We calculated maximum zone-centre phonon frequency without LO shift and Young's modulus for 9 crystals that contain zirconium. The method was rev-vdW-DF2, and the program was VASP 6.6.1.

| crystal | structure | max. phonon at Γ, no LO shift (cm⁻¹) | Young's modulus (GPa) |
|---|---|---|---|
| ZrPtSe2S2 | Pm | 376 | 54.49 |
| ZrPbBr6 | P312 | 209 | 11.40 |
| ZrSe2 | CdI2 type | 244 | 58.48 |
| Zr2TiVS8 | P-3m1 | 367 | 68.95 |
| ZrSO | P3m1 | 412 | 83.64 |
| ZrSnSe2S2 | Pm | 315 | 41.43 |
| ZrSiC2 | P-6m2 | 768 | 98.41 |
| ZrSeS | P-3m1 | 320 | 59.46 |
| ZrSeS | P3m1 | 305 | 59.75 |

Sorting by the Young's modulus roughly sorts the crystals by the maximum zone-centre phonon frequency without LO shift as well, in the same direction. One exception involves ZrSeS (P3m1) and ZrPtSe2S2. Of the two, ZrSeS (P3m1) has the higher Young's modulus, 59.75 GPa to 54.49 GPa. Its maximum zone-centre phonon frequency without LO shift, at 305 cm⁻¹, is lower than the 376 cm⁻¹ of ZrPtSe2S2.